The table below lists the band gap, volume per atom and formation energy of 8 crystals of space group Pm that contain tin, which I calculated with vdW-DF-C09 in SIESTA 5.4.2.

```
crystal      band gap (eV)  volume per atom (Å³)  formation energy (eV/atom)
Sr4Ca4GeSn3          0.290                32.736                     -0.7962
Sr4Ca4Ge3Sn          0.383                30.710                     -0.7717
InAg7AuSn            0.000                18.249                      0.0558
Ge3Sn3N8             0.334                14.575                     -0.0113
SiGe3Sn2N8           1.047                13.557                     -0.2533
Zn2CdSnO4            1.271                13.469                     -1.4998
Ge5SnN8              1.204                13.136                     -0.1728
Si2Ge3SnN8           1.990                12.510                     -0.5000
```

I find the largest band gap for Si2Ge3SnN8, 1.990 eV, and the smallest band gap for InAg7AuSn, 0.000 eV. In general, a larger volume per atom goes with a smaller band gap in this set, with some exceptions. Not every crystal fits. Compared with InAg7AuSn, Sr4Ca4GeSn3 has a larger volume per atom (32.736 Å³ versus 18.249 Å³) but a larger band gap (0.290 eV versus 0.000 eV).